Computed values of maximum atomic spin moments for crystals of three elements

Calculations with LDA in PySCF were carried out for 11 crystals of three elements. The table gives the resulting maximum atomic spin moments. All calculations start from geometries relaxed with PBEsol. Unlike the other columns, the mean atomic mass is not obtained from the calculations but from the composition.

```
crystal  structure  max. spin moment of an atom (μB)  mean atomic mass (u)
Eu2AgGe    Heusler                               7.0                   121
GdYGe2        Amm2                               7.3                    98
Nd2TeS2      P-3m1                               3.5                    96
TbYGa4      P6/mmm                               6.5                    88
ZrMnCu2       P4mm                               3.6                    68
GdY2N3       P-3m1                               7.1                    63
MnCo2Ge    Heusler                               3.2                    61
MnAlGe      P4/nmm                               2.0                    52
Mn3GaC       Pm-3m                               1.5                    49
Mn3NiN       Pm-3m                               2.3                    48
Al2CoNi     P4/mmm                               0.4                    43
```

Of the crystals in the table, GdYGe2 has the largest maximum atomic spin moment (7.3 μB) and Al2CoNi the smallest (0.4 μB). In most cases, a crystal with a larger maximum atomic spin moment also has a higher mean atomic mass. The tendency does not hold for GdY2N3 and Nd2TeS2. Although the maximum atomic spin moment of GdY2N3 is larger (7.1 μB, compared with 3.5 μB), its mean atomic mass of 63 u is lower than the 96 u of Nd2TeS2.